I ran PET-OMat-S calculations in UPET 0.3.1 for 10 crystals that contain titanium, and the table gives the resulting density, formation energy and volume per atom. Unlike the other columns, the mean atomic mass came from the formula alone.

| crystal | density (g/cm³) | formation energy (eV/atom) | volume per atom (Å³) | mean atomic mass (u) |
|---|---|---|---|---|
| HfTi2CrN4 (P2/m) | 7.94 | -1.4218 | 9.99 | 47.8 |
| Ti2Ta2VN5 (P-6m2) | 9.55 | -1.3168 | 10.06 | 57.9 |
| Hf2TiCrN4 (P-3m1) | 9.75 | -1.2098 | 10.92 | 64.1 |
| TiCoAs (half-Heusler) | 6.84 | -0.8351 | 14.70 | 60.6 |
| TiTa2C3 (C2/m) | 11.29 | -0.7701 | 10.92 | 74.3 |
| TiTa2Nb3C6 (Pm) | 9.42 | -0.6462 | 11.17 | 63.4 |
| Ti2PbCN2 (P3m1) | 7.38 | -0.5490 | 12.86 | 57.2 |
| TiTaAl2Co4 (P4/mmm) | 8.50 | -0.4601 | 12.67 | 64.8 |
| Ti4Co3Ni (Im-3m) | 6.67 | -0.3739 | 13.29 | 53.4 |
| Ti3Mo (Fm-3m) | 6.06 | 0.0010 | 16.42 | 59.9 |

In terms of density, TiTa2C3 was at the top with 11.29 g/cm³ and Ti3Mo at the bottom with 6.06 g/cm³. The density and the volume per atom tended to move in opposite directions: where the density was higher, the volume per atom was mostly smaller. Hf2TiCrN4 and HfTi2CrN4 did not fit this. The density of Hf2TiCrN4 was higher (9.75 g/cm³ against 7.94 g/cm³), but its volume per atom was larger, 10.92 Å³ against 9.99 Å³. Hf2TiCrN4 came out denser than HfTi2CrN4 even though it had the larger volume per atom. This was because its atoms were heavier on average, 64.1 u against 47.8 u, and density is the mean atomic mass divided by the volume per atom. For the 4 crystals that contain tantalum, the density averaged 9.69 g/cm³, compared with 7.44 g/cm³ for the remaining ones. These results said nothing about whether each crystal can actually be made. Some of them exist only on paper.